### Comparing minimum direct gap, ionisation energy and electron affinity across films with (010) faces

In this section we compare 12 films with (010) faces. With TPSS in VASP, we calculate their minimum direct gap, ionisation energy and electron affinity, which the table lists. The calculations use crystal structures that we relax beforehand with PBE.

| crystal | crystal structure | film | minimum direct gap (eV) | ionisation energy (eV) | electron affinity (eV) |
|---|---|---|---|---|---|
| ZrO2(010) | – | 8 Å, Zr at the surface | 2.190 | 3.611 | 1.421 |
| Zr2HfO6(010) | – | 8 Å, Hf at the surface | 2.159 | 3.798 | 1.639 |
| HfGeN2O(010) | Cc | 12.5 Å | 1.970 | 4.519 | 2.550 |
| Zr2TiO6(010) | – | 8 Å, Ti at the surface | 2.470 | 5.024 | 2.554 |
| Si3Ge(010) | P2_1/m | 7.8 Å, H-capped | 2.075 | 4.915 | 3.150 |
| SnPb2S3(010) | P2_1/m | 8.4 Å | 1.573 | 4.618 | 3.153 |
| Al2Ga4Sb4AsP(010) | – | 9 Å, P at the surface | 0.774 | 4.701 | 3.927 |
| Ge2SnTe3(010) | Cm | 4.3 Å | 0.746 | 4.648 | 3.934 |
| Sb4Te3Se3(010) | C2/m | 8.3 Å | 1.222 | 5.071 | 3.945 |
| Ge2BiSbTe5(010) | Cm | 12.3 Å | 0.753 | 4.706 | 3.958 |
| Zr2SnO6(010) | – | 8 Å, Sn at the surface | 1.922 | 5.864 | 4.031 |
| MgTi2O5(010) | Cmcm | 9.8 Å | 2.718 | 7.632 | 5.071 |

As a rule, the table shows a higher ionisation energy for crystals whose electron affinity is larger. Compared with Zr2TiO6(010), Ge2SnTe3(010) goes against the trend. It has a larger electron affinity, 3.934 eV instead of 2.554 eV, and still its ionisation energy of 4.648 eV is lower than the 5.024 eV of Zr2TiO6(010). Al2Ga4Sb4AsP(010) and Si3Ge(010) also break the trend. The electron affinity of Al2Ga4Sb4AsP(010) is larger (3.927 eV versus 3.150 eV), yet Al2Ga4Sb4AsP(010) has a lower ionisation energy, 4.701 eV against 4.915 eV.